We report Poisson's ratio and mean nearest-neighbour distance of 12 crystals that contain lithium, all computed with PBEsol using SIESTA 5.4.2.

| crystal | structure | Poisson's ratio | mean nearest-neighbour distance (Å) |
|---|---|---|---|
| LiTlGeF6 | F-43m | 0.40 | 1.996 |
| Li3BiO4 | I-42m | 0.34 | 1.987 |
| Li2InAu | F-43m | 0.34 | 2.799 |
| Li2TlPb | Heusler | 0.31 | 3.008 |
| Li2GaAu | F-43m | 0.30 | 2.668 |
| Li2InPb | Heusler | 0.30 | 2.974 |
| Li3NbO4 | I-42m | 0.30 | 1.908 |
| SrLi2GeS4 | I-42m | 0.27 | 2.399 |
| Li2TaNbO6 | R3 | 0.24 | 1.949 |
| Li8Te3S | Pm-3m | 0.21 | 2.639 |
| Li4Mg3Bi | Im-3m | 0.20 | 2.968 |
| Li3Bi | P6_3/mmc | 0.16 | 2.760 |

The Poisson's ratio is highest for LiTlGeF6, at 0.40, and lowest for Li3Bi, at 0.16. No clear trend links the Poisson's ratio to the mean nearest-neighbour distance for these crystals.